Comparing shear modulus, mean nearest-neighbour distance and transverse speed of sound among crystals of space group P2/m that contain copper

Here we look at 13 crystals of space group P2/m that contain copper. Their shear modulus, mean nearest-neighbour distance and transverse speed of sound, as listed below, are results of calculations with EAM, performed in LAMMPS.

| crystal | shear modulus (GPa) | mean nearest-neighbour distance (Å) | transverse speed of sound (km/s) |
|---|---|---|---|
| CoNi2Cu | 75.7 | 2.50 | 2.91 |
| Co3Ni4Cu | 74.9 | 2.49 | 2.90 |
| Co2NiCu | 68.8 | 2.51 | 2.78 |
| Co3Cu5 | 58.6 | 2.52 | 2.57 |
| Fe2Ni4CuPt | 61.2 | 2.51 | 2.36 |
| Co4NiCu2Pt | 59.3 | 2.51 | 2.31 |
| CoCuAg2 | 42.8 | 2.73 | 2.11 |
| Co2CuPt | 53.6 | 2.55 | 2.02 |
| Cu2AgPt | 42.5 | 2.65 | 1.80 |
| Co2CuAg3 | 24.6 | 2.64 | 1.60 |
| NiCu2Ag | 22.7 | 2.65 | 1.57 |
| NiCu2Au | 28.4 | 2.60 | 1.52 |
| Ni2Cu3Au3 | 30.9 | 2.61 | 1.50 |

In most cases, a crystal whose mean nearest-neighbour distance is larger has a shear modulus that is lower. The tendency does not hold for every pair. Compare CoCuAg2 and Co2CuAg3: CoCuAg2 has the larger mean nearest-neighbour distance (2.73 Å against 2.64 Å), while its shear modulus is higher (42.8 GPa against 24.6 GPa).